**Crystals that contain iodine, band gap, effective electron mass and effective hole mass**

For 19 crystals that contain iodine I calculated the band gap, effective electron mass and effective hole mass with GLLB-SC, running the calculations in GPAW 26.7.0. The table lists the results. I took the crystal structures as relaxed with r2SCAN and did not relax them again. Note on the mean atomic mass: it is derived from the formula, not from the calculations.

| crystal | mean atomic mass (u) | band gap (eV) | electron mass (mₑ) | hole mass (mₑ) |
|---|---|---|---|---|
| Bi2SeSI2 (Pmc2_1) | 130.5 | 2.9 | 0.393 | 1.62 |
| Cd2Bi2S4IBr (Cm) | 97.8 | 3.1 | 0.384 | 1.60 |
| RbI (rock salt) | 106.2 | 7.3 | 0.381 | 1.41 |
| KI (rock salt) | 83.0 | 7.3 | 0.375 | 1.27 |
| SnPbI2F2 (P4mm) | 103.0 | 3.2 | 0.423 | 1.17 |
| CsI (CsCl type) | 129.9 | 7.0 | 0.320 | 1.13 |
| BiSeI (Pnma) | 138.3 | 2.8 | 0.357 | 1.08 |
| RbI (CsCl type) | 106.2 | 6.5 | 0.328 | 1.02 |
| KI (CsCl type) | 83.0 | 6.3 | 0.339 | 0.93 |
| NaI (rock salt) | 74.9 | 6.7 | 0.307 | 0.89 |
| Cu4ICl3 (P-43m) | 60.9 | 2.3 | 0.266 | 0.77 |
| BaHI (P4/nmm) | 88.4 | 5.1 | 0.476 | 0.77 |
| SrI2 (fluorite) | 113.8 | 5.6 | 0.519 | 0.69 |
| Cu4I3Cl (P-43m) | 83.8 | 2.4 | 0.206 | 0.48 |
| CuI (zinc blende) | 95.2 | 2.6 | 0.174 | 0.40 |
| Cd4Bi6ICl (C2) | 155.5 | 0.6 | 0.260 | 0.26 |
| CsPbIBr2 (P4/mmm) | 125.4 | 2.6 | 0.206 | 0.19 |
| CsPbI2Br (P4/mmm) | 134.8 | 2.5 | 0.202 | 0.18 |
| CsPbI3 (cubic perovskite) | 144.2 | 2.4 | 0.196 | 0.17 |

The effective electron mass is largest for SrI2, at 0.519 mₑ, and smallest for CuI, at 0.174 mₑ. Most crystals with a larger effective hole mass also come out with a larger effective electron mass.

Compare CsI with SrI2. With 1.13 mₑ against 0.69 mₑ, CsI has a larger effective hole mass, yet its effective electron mass of 0.320 mₑ is smaller than the 0.519 mₑ of SrI2. Replacing one element by the next one down its group lowers the effective electron mass each time: KI (CsCl type) 0.339 mₑ, RbI (CsCl type) 0.328 mₑ, CsI 0.320 mₑ. For the 3 crystals that contain copper, the effective electron mass averages 0.215 mₑ, against 0.342 mₑ for the remaining ones.